Below you find the mean nearest-neighbour distance and density for 11 crystals of three elements. The numbers are calculated values. We used PET-OMat-S in UPET 0.3.1. No calculation is behind the mean atomic mass. You can read it off the formula.

| crystal | structure | mean nearest-neighbour distance (Å) | density (g/cm³) | mean atomic mass (u) |
|---|---|---|---|---|
| Zr3SnO8 | Amm2 | 2.059 | 6.2 | 43.36 |
| ZrMoN2 | P3m1 | 2.237 | 7.9 | 53.80 |
| FeCoNi2 | R3m | 2.390 | 8.6 | 58.04 |
| NiIrSi | half-Heusler | 2.407 | 10.8 | 93.00 |
| GaFe2Co | Heusler | 2.493 | 8.4 | 60.09 |
| Co4SiGe3 | Im-3m | 2.505 | 8.3 | 60.21 |
| InAgS2 | I-42d | 2.524 | 4.7 | 71.70 |
| TiTaSi4 | F222 | 2.549 | 6.5 | 56.86 |
| WSiGe | Cm | 2.629 | 10.8 | 94.85 |
| MgNiTe4 | P2_1/c | 2.680 | 6.3 | 98.90 |
| Zr3Ta3Sb2 | Pmm2 | 2.788 | 10.8 | 132.51 |

In most cases a higher mean atomic mass goes with a larger mean nearest-neighbour distance. The tendency does not always hold. For NiIrSi the mean atomic mass is 93.00 u, for TiTaSi4 it is 56.86 u. The mean nearest-neighbour distance of NiIrSi is 2.407 Å, which is smaller than the 2.549 Å of TiTaSi4.